## Lattice parameter a and longitudinal speed of sound of crystals of space group F-43m

The table lists the lattice parameter a and longitudinal speed of sound of 9 crystals of space group F-43m, which we calculate with LDA in VASP.

```
crystal     a (Å)  longitudinal speed of sound (km/s)
BaSrZrTiO6   8.03                                 7.5
Be5Pt        5.90                                 7.3
BaSrZrSnO6   8.19                                 6.9
FeCoRuSi     5.66                                 6.8
TaMnAlIr     6.02                                 5.7
TiNiWMo      6.07                                 5.5
AlNiWMo      6.03                                 5.4
MgZrAlIr     6.35                                 5.3
Li2AlPd      5.98                                 5.3
```

Crystals that contain aluminium, 4 in number, reach a mean longitudinal speed of sound of 5.4 km/s, while the others reach 6.8 km/s. No consistent trend links the longitudinal speed of sound to the lattice parameter a among the crystals listed.

Some of these crystals exist only on paper, and calculations of this kind do not tell whether the others can be made.